**Calculated density of states near the Fermi level, volume per atom and formation energy of crystals of four elements**

The density of states near the Fermi level, volume per atom and formation energy of 13 crystals of four elements were calculated with PBEsol in VASP, and the results are collected in the following table.

\begin{tabular}{lrrrr}
\hline
crystal & structure & DOS within 0.2 eV of the Fermi level (states/eV per atom) & volume per atom (Å³) & formation energy (eV/atom) \\
\hline
TiNbMoN3 & P3m1 & 0.440 & 9.877 & -1.17 \\
La2CoSiO6 & P4/mmm & 0.240 & 10.726 & -2.79 \\
La2CrNiO6 & R-3 & 0.580 & 11.343 & -2.59 \\
Fe4CoNi2Pt & P4/mmm & 0.914 & 11.457 & -0.07 \\
FeNi3Pd3Pt & P-4m2 & 1.082 & 12.795 & -0.03 \\
HfSi3Ge2C2 & Cm & 0.127 & 14.502 & -0.01 \\
V2SiP2S2 & P-6m2 & 0.458 & 15.977 & -0.37 \\
Si3Ge2PbC2 & Cm & 0.255 & 17.875 & 0.33 \\
LaCuPS & P4/nmm & 0.223 & 18.366 & -1.10 \\
In2Au3Pd2Sb3 & P2/m & 0.406 & 21.018 & -0.13 \\
KLiMoCl6 & F-43m & 0.495 & 24.390 & -1.29 \\
InSbTe2Se & C2 & 0.179 & 30.482 & -0.14 \\
Ca3La3CdPb & R-3m & 1.100 & 31.272 & -0.22 \\
\hline
\end{tabular}

Neither a rising nor a falling trend of the volume per atom with the formation energy can be identified in these data. The mean volume per atom is 11.865 Å³ for the 3 crystals that contain nickel and 19.448 Å³ for all other crystals in the table. With 31.272 Å³, Ca3La3CdPb has the largest volume per atom of all entries, whereas the volume per atom of TiNbMoN3, 9.877 Å³, is the smallest.